## Lattice parameter c and volume per atom for a set of crystals of space group P31m that contain phosphorus

The values below are calculated, not measured. They give the lattice parameter c and volume per atom of 12 crystals of space group P31m that contain phosphorus, from r2SCAN runs in VASP.

```
crystal        c (Å)  volume per atom (Å³)
Ca6P3Br2Cl     7.472                29.778
Zn6P3I2Br      7.286                25.558
Ga6Sb3AsP2     6.798                24.835
Al3Ga3Sb2As3P  6.728                24.262
In6P5N         6.651                23.710
Al5InP6        6.426                21.252
Zn3Si2GeP6     6.265                19.414
Al6As3PN2      6.033                17.489
Al3Ga3As2PN3   5.893                16.200
Al2Ga3InP3N3   5.875                15.890
Al5GaP2N4      5.466                13.427
Al3B3Sb2PN3    5.606                13.360
```

Ca6P3Br2Cl has the largest volume per atom in the table, 29.778 Å³. Al3B3Sb2PN3 has the smallest, 13.360 Å³. The volume per atom and the lattice parameter c tend to rise together. A larger volume per atom usually comes with a larger lattice parameter c.

Compare Al5GaP2N4 and Al3B3Sb2PN3: volume per atom 13.427 Å³ and 13.360 Å³, lattice parameter c 5.466 Å and 5.606 Å. Here the crystal with the larger volume per atom has the smaller lattice parameter c, against the trend. Split the table in two. The 6 crystals that contain nitrogen have a mean volume per atom of 16.679 Å³. The remaining ones average 24.183 Å³.